## Entropy at 298 K, Debye temperature and formation energy of crystals that contain boron

Using VASP 6.6.1, I obtained the entropy at 298 K, Debye temperature and formation energy of 11 crystals that contain boron at the PBEsol level. These calculated values are listed in the table.

\begin{tabular}{lrrrr}
\hline
crystal & structure & entropy at 298 K (J/(K·mol of atoms)) & elastic Debye temperature (K) & formation energy (eV/atom) \\
\hline
GaBP2 & R3m & 18 & 608 & -0.16 \\
RuB2 & Fddd & 13 & 805 & -0.17 \\
Ta2AlB6 & R-3m & 14 & 683 & -0.50 \\
YMg2B6 & R-3m & 13 & 905 & -0.28 \\
Zr2AlB6 & R-3m & 12 & 934 & -0.69 \\
Zr2TiB6 & R-3m & 11 & 1007 & -1.06 \\
ReB2 & P6\_3/mmc & 13 & 747 & -0.45 \\
In3BSb4 & P-43m & 40 & 216 & 0.17 \\
Ti2NbB6 & R-3m & 10 & 1092 & -1.03 \\
NbB & Cmcm & 16 & 772 & -0.85 \\
BPO4 & I-4 & 11 & 688 & -2.42 \\
\hline
\end{tabular}

I find the highest entropy at 298 K for In3BSb4 (40 J/(K·mol of atoms)) and the lowest entropy at 298 K for Ti2NbB6 (10 J/(K·mol of atoms)). I observe a general tendency for the Debye temperature to be lower in crystals whose entropy at 298 K is higher, with some exceptions. This does not hold for YMg2B6 and BPO4. Although YMg2B6 has the higher entropy at 298 K (13 J/(K·mol of atoms) against 11 J/(K·mol of atoms)), its Debye temperature (905 K) is higher than that of BPO4 (688 K).